**Computed gap between filled and empty levels, change in volume per atom and distance to the site's neighbours across magnesium-doped crystals that contain sulfur**

What follows is a table of gap between filled and empty levels, change in volume per atom and distance to the site's neighbours for 13 magnesium-doped crystals that contain sulfur, computed with r2SCAN in VASP.

```
crystal,crystal structure,defect,gap between filled and empty levels (eV),change in volume (%),mean distance to neighbours (Å)
Ni3Pb2S2,R-3m,"Mg-doped, cell of 28 atoms",0.0,2.41,2.3401
ZnS,P6_3mc,"Mg-doped, cell of 36 atoms",2.8,0.87,2.4166
Zn2Cd3HgS6,Cm,"Mg-doped, cell of 36 atoms",1.5,-0.68,2.4322
CdZnS2,P3m1,"Mg-doped, cell of 36 atoms",2.0,0.77,2.4673
Al2Hg3S6,R3,"Mg-doped, cell of 33 atoms",0.0,-0.04,2.4713
InAgS2,I-42d,"Mg-doped, cell of 32 atoms",0.0,0.69,2.4831
LiTaS2,P6_3/mmc,"Mg-doped, cell of 32 atoms",0.0,0.53,2.5489
ZnCd3Se2S2,P3m1,"Mg-doped, cell of 32 atoms",1.3,0.79,2.5499
Zn2Cd4Se5S,P3m1,"Mg-doped, cell of 36 atoms",1.2,0.76,2.6007
Li3SbS3,R-3,"Mg-doped, cell of 28 atoms",0.1,-6.06,2.6510
NaNbS2,P6_3/mmc,"Mg-doped, cell of 32 atoms",0.0,-0.94,2.7037
NaYS2,R-3m,"Mg-doped, cell of 28 atoms",0.0,-3.23,2.7322
PbS,rock salt,"Mg-doped, cell of 32 atoms",0.7,-1.96,2.7657
```

By and large, the distance to the site's neighbours is smaller for crystals whose change in volume per atom is larger. Against the tendency, Mg-doped ZnCd3Se2S2 and Mg-doped Zn2Cd3HgS6 stand the other way round in distance to the site's neighbours: Mg-doped ZnCd3Se2S2 has the larger change in volume per atom (0.79 % vs. -0.68 %), but a distance to the site's neighbours of 2.5499 Å, which is larger than 2.4322 Å.

There is also a mismatch between Mg-doped Zn2Cd4Se5S and Mg-doped Al2Hg3S6. With 0.76 %, Mg-doped Zn2Cd4Se5S has a larger change in volume per atom than Mg-doped Al2Hg3S6 at -0.04 %, and still the distance to the site's neighbours of Mg-doped Zn2Cd4Se5S, 2.6007 Å, is larger than the 2.4713 Å found for Mg-doped Al2Hg3S6. For Mg-doped Li3SbS3 the change in volume per atom is -6.06 %, the smallest in the set, whereas Mg-doped Ni3Pb2S2 reaches 2.41 %, the largest.